**A table of lattice parameter a, shear modulus and elastic constant C12 for crystals of space group Pm-3m that contain nitrogen**

For 7 crystals of space group Pm-3m that contain nitrogen, the following table gives the lattice parameter a, shear modulus and elastic constant C12 as calculated with LDA in the unnamed code. Keep in mind that the mean atomic mass column is taken from the formula, not from the calculations.

| crystal | a (Å) | shear modulus (GPa) | mean atomic mass (u) | C12 (GPa) |
|---|---|---|---|---|
| YAl3N4 | 4.32 | 173.8 | 28 | 131.24 |
| Sc3TiN4 | 4.35 | 194.5 | 30 | 111.60 |
| Al3InN4 | 4.22 | 177.1 | 31 | 169.47 |
| Sc3InN4 | 4.48 | 148.2 | 38 | 125.94 |
| YGa3N4 | 4.42 | 107.2 | 44 | 148.91 |
| Y3InN4 | 4.78 | 121.1 | 55 | 94.80 |
| YIn3N4 | 4.67 | 110.8 | 61 | 118.00 |

The shear modulus ranges from 107.2 GPa for YGa3N4 up to 194.5 GPa for Sc3TiN4. A higher shear modulus mostly goes with a lower mean atomic mass in this table, although the trend is not strict. Not every crystal fits, though. Sc3TiN4 has a higher shear modulus than YAl3N4 (194.5 GPa against 173.8 GPa), yet a higher mean atomic mass (30 u against 28 u).